**Computed density of states near the Fermi level and work function across films with (10-10) faces**

The table below lists the density of states near the Fermi level and work function of 11 films with (10-10) faces, all calculated with PBE in SIESTA 5.4.2. The geometries used here come from an earlier relaxation with PBEsol.

| crystal | crystal structure | film | DOS within 0.2 eV of the Fermi level (states/eV per atom) | work function (eV) |
|---|---|---|---|---|
| Y2In(10-10) | P6_3/mmc | 18.5 Å | 1.12 | 2.99 |
| CoSe(10-10) | NiAs type | 9.2 Å | 0.95 | 4.70 |
| Ta2C(10-10) | CdI2 type | 8.0 Å | 0.78 | 3.18 |
| TiWGe(10-10) | P-62m | 18.2 Å | 0.77 | 3.92 |
| ZrRuAs(10-10) | P-62m | 22.7 Å | 0.63 | 3.26 |
| Zr2TiN3(10-10) | P-3m1 | 8.2 Å | 0.54 | 3.05 |
| Zr2HfN3(10-10) | P-3m1 | 5.5 Å | 0.48 | 3.31 |
| HfAl2(10-10) | P6_3/mmc | 13.5 Å | 0.45 | 3.60 |
| Al2CdPt(10-10) | P-3m1 | 10.7 Å | 0.37 | 3.82 |
| HfN(10-10) | NiAs type | 8.1 Å | 0.33 | 3.13 |
| ScCuSi(10-10) | – | 11 Å, Sc at the surface | 0.29 | 2.81 |

The work function does not follow the density of states near the Fermi level in any clear way in this set. For the 3 crystals that contain hafnium, the mean density of states near the Fermi level is 0.42 states/eV per atom. The rest of the table averages 0.68 states/eV per atom. The density of states near the Fermi level is highest for Y2In(10-10), at 1.12 states/eV per atom, and lowest for ScCuSi(10-10), at 0.29 states/eV per atom.